### Point defects in crystals that contain indium, with calculated distance to the site's neighbours and change in volume per atom

Each row holds one of 15 point defects in crystals that contain indium. The columns give the distance to the site's neighbours and change in volume per atom, calculated with PET-OMat-S+D3(BJ) in UPET 0.3.1.

| crystal | crystal structure | defect | mean distance to neighbours (Å) | change in volume (%) |
|---|---|---|---|---|
| InN | wurtzite | P-doped, cell of 48 atoms | 1.7071 | −1.86 |
| Ga3InSe4 | P2_1/m | Si-doped, cell of 32 atoms | 2.3921 | −1.42 |
| Al3InSb3As | R3m | 8.33% Se | 2.7004 | −1.08 |
| GaIn3Se2S2 | P3m1 | 16.7% Ge | 2.4190 | −0.63 |
| GaIn3Se4 | P3m1 | S-doped, cell of 32 atoms | 2.5457 | −0.63 |
| GaInSeS | P-6m2 | P-doped, cell of 32 atoms | 2.3692 | −0.34 |
| InSe | P-6m2 | Sn-doped, +1.5% biaxial strain in the (0001) plane, cell of 32 atoms | 2.7306 | 0.25 |
| InAs | wurtzite | Sn-doped, cell of 36 atoms | 2.6547 | 0.42 |
| Al2GaInP4 | Pm | Pb-doped, cell of 32 atoms | 2.5829 | 0.53 |
| AlGa2InO6 | R3 | Ge-doped, cell of 40 atoms | 1.9392 | 0.68 |
| AlInO3 | R32 | 16.7% N | 2.0700 | 1.73 |
| AlInP2 | R3m | 12.5% Ge, −2.4% biaxial strain in the (0001) plane | 2.5138 | 1.80 |
| In2O3 | R3m | Ce-doped, cell of 35 atoms | 2.1757 | 1.85 |
| Ga3InTeSe3 | P3m1 | 8.33% Bi | 2.6946 | 2.10 |
| Al2GaInO6 | Cm | Cl-doped, cell of 30 atoms | 2.4716 | 4.89 |

Cl-doped Al2GaInO6 has the largest change in volume per atom, with 4.89 %. P-doped InN has the smallest, with −1.86 %. The change in volume per atom varies without a clear pattern when the crystals are compared by distance to the site's neighbours.